The table lists the density of states near the Fermi level and outward shift of the neighbours of 15 point defects in crystals that contain yttrium. All values were calculated with r2SCAN in VASP 6.6.1.

| crystal | crystal structure | defect | DOS within 0.4 eV of the Fermi level (states/eV per atom) | mean outward shift of neighbours (Å) |
|---|---|---|---|---|
| YIn3N4 | Pm-3m | N vacancy (next to 6 In), cell of 31 atoms | 0.16 | 0.037 |
| YRu2Si2 | I4/mmm | Y-on-Ru antisite, cell of 25 atoms | 0.50 | 0.276 |
| YMg | P-6m2 | Mg-on-Y antisite (next to 12 Y), cell of 24 atoms | 1.05 | −0.033 |
| YCu5 | P6/mmm | Cu vacancy (8-fold site), cell of 35 atoms | 0.49 | −0.021 |
| YHg | CsCl type | Hg vacancy, cell of 31 atoms | 0.81 | −0.037 |
| YAlPd | P-62m | Pd vacancy (next to 3 Al and 6 Y), cell of 26 atoms | 0.64 | 0.026 |
| YGa2 | P6/mmm | Ga-on-Y antisite, cell of 24 atoms | 0.39 | 0.054 |
| YNi2B2C | I4/mmm | C vacancy, cell of 29 atoms | 0.41 | 0.158 |
| YAl2 | cubic Laves | Al vacancy, cell of 23 atoms | 0.56 | −0.018 |
| Y2Pd2Pb | P4/mbm | Pb vacancy, cell of 29 atoms | 0.53 | −0.011 |
| YAl3 | P6_3/mmc | Al vacancy, cell of 23 atoms | 0.38 | −0.005 |
| Y3InP4 | Pm-3m | P vacancy (next to 6 Y), cell of 31 atoms | 0.20 | 0.060 |
| YB6 | Pm-3m | B vacancy, cell of 27 atoms | 0.14 | −0.059 |
| YSc2N3 | P-3m1 | Sc-on-Y antisite, cell of 24 atoms | 0.01 | −0.058 |
| YInPt | P-62m | Pt vacancy (next to 3 In and 6 Y), cell of 26 atoms | 0.61 | 0.023 |

The density of states near the Fermi level ranges from 0.01 states/eV per atom for the Sc-on-Y antisite in YSc2N3 to 1.05 states/eV per atom for the Mg-on-Y antisite in YMg. The densities of states near the Fermi level and the outward shifts of the neighbours of these crystals appear unrelated.